The table below lists the density of states near the Fermi level and work function of 7 films that contain barium, calculated with WC in SIESTA. I should mention that the geometries were relaxed with PBEsol before these calculations were done.

| crystal | crystal structure | film | DOS within 0.2 eV of the Fermi level (states/eV per atom) | work function (eV) |
|---|---|---|---|---|
| BaLi2Ga2(100) | I4/mmm | 9.9 Å | 0.4 | 2.23 |
| BaCaSi4(110) | C222_1 | 19.5 Å | 0.3 | 2.38 |
| BaSrSi4(100) | I-4m2 | 6.7 Å | 0.4 | 2.80 |
| BaAl4(100) | I4/mmm | 13.6 Å | 0.4 | 3.08 |
| Ba2TiNbS6(10-10) | P-3m1 | 11.7 Å | 0.1 | 3.61 |
| BaCo2As2(101) | I4/mmm | 3.7 Å | 1.0 | 4.00 |
| BaGe5(110) | Imma | 4.2 Å | 0.3 | 4.02 |

BaGe5(110) has the largest work function in the table, 4.02 eV, and BaLi2Ga2(100) the smallest, 2.23 eV. Knowing the work function of one of these crystals doesn't tell you much about its density of states near the Fermi level.